# Density of states near the Fermi level, Fermi velocity and mean nearest-neighbour distance of crystals that contain silicon

This table covers 9 crystals that contain silicon. It gives their density of states near the Fermi level, Fermi velocity and mean nearest-neighbour distance, calculated with LAK. The program was VASP.

| crystal | structure | DOS within 0.2 eV of the Fermi level (states/eV per atom) | mean Fermi velocity (×10⁵ m/s) | mean nearest-neighbour distance (Å) |
|---|---|---|---|---|
| Si3Sn | Fm-3m | 0.49 | 14.07 | 2.838 |
| HfSi | Cmmm | 0.42 | 5.71 | 2.713 |
| PdSi2 | fluorite | 0.29 | 8.19 | 2.518 |
| TaNiSi | half-Heusler | 0.64 | 4.13 | 2.462 |
| Ta2SiC | R-3m | 0.64 | 5.37 | 2.334 |
| Nb2SiC | R-3m | 0.56 | 4.19 | 2.357 |
| TiSi2 | fluorite | 1.10 | 3.61 | 2.586 |
| HfTaSi2 | R-3m | 0.48 | 5.22 | 2.614 |
| SiC | Pmma | 0.17 | 8.48 | 1.767 |

There is a negative tendency. Where the Fermi velocity is higher, the density of states near the Fermi level is mostly lower. Compare Si3Sn and HfSi. The Fermi velocity of Si3Sn is higher: 14.07 ×10⁵ m/s against 5.71 ×10⁵ m/s. But its density of states near the Fermi level is higher: 0.49 states/eV per atom against 0.42 states/eV per atom. Si3Sn has the highest Fermi velocity in the table, 14.07 ×10⁵ m/s. TiSi2 has the lowest Fermi velocity, 3.61 ×10⁵ m/s.